This table covers 10 crystals of space group P3m1 that contain nitrogen and gives maximum zone-centre phonon frequency without LO shift, density, lattice parameter a and minimum optical phonon frequency for each. The values come from r2SCAN calculations run in VASP.

```
crystal    max. phonon at Γ, no LO shift (cm⁻¹)  density (g/cm³)  a (Å)  min. optical phonon at Γ (cm⁻¹)
GaB2PN2                                   989.0            4.260   3.02                           176.46
B2PN                                      970.0            3.147   2.89                           286.37
Ga3AlN4                                   780.6            5.426   3.17                           107.37
YScAlN3                                   681.2            4.915   3.19                           147.17
ScGaIn2N4                                 669.5            5.808   3.46                            69.64
ScGaN2                                    634.4            4.568   3.37                           151.31
AlIn2AsN2                                 629.1            5.637   3.22                            31.35
ScIn3N4                                   625.8            6.030   3.55                            68.02
In2PN                                     495.9            5.591   3.84                            61.96
InSbAsN                                   457.3            5.976   4.12                            70.39
```

The largest lattice parameter a belongs to InSbAsN (4.12 Å), and the smallest lattice parameter a to B2PN (2.89 Å). Where the lattice parameter a is larger, the maximum zone-centre phonon frequency without LO shift is mostly lower. One exception is ScGaIn2N4. Its lattice parameter a is larger than that of AlIn2AsN2, 3.46 Å against 3.22 Å. Yet its maximum zone-centre phonon frequency without LO shift is higher, 669.5 cm⁻¹ against 629.1 cm⁻¹. The 5 crystals that contain indium have a mean lattice parameter a of 3.64 Å. The others average 3.13 Å.